Band gap and lattice parameter b computed for crystals of space group Pna2_1 that contain oxygen

For this table I ran VASP with r2SCAN on 7 crystals of space group Pna2_1 that contain oxygen and took their band gap and lattice parameter b from the output.

| crystal | band gap (eV) | b (Å) |
|---|---|---|
| LiGaO2 | 3.92 | 6.3582 |
| LiAlO2 | 5.90 | 6.2515 |
| AlAgO2 | 1.25 | 6.9686 |
| MgZnO2 | 2.71 | 6.4922 |
| Al2O3 | 6.01 | 8.3071 |
| CdTiO3 | 2.73 | 5.3205 |
| ScInO3 | 3.28 | 5.4316 |

There is no pattern I can make out linking band gap to lattice parameter b for these crystals. The band gap ranges from 1.25 eV for AlAgO2 up to 6.01 eV for Al2O3. LiAlO2 and Al2O3 have nearly the same band gap (5.90 eV and 6.01 eV), but their lattice parameters b differ clearly: 6.2515 Å and 8.3071 Å.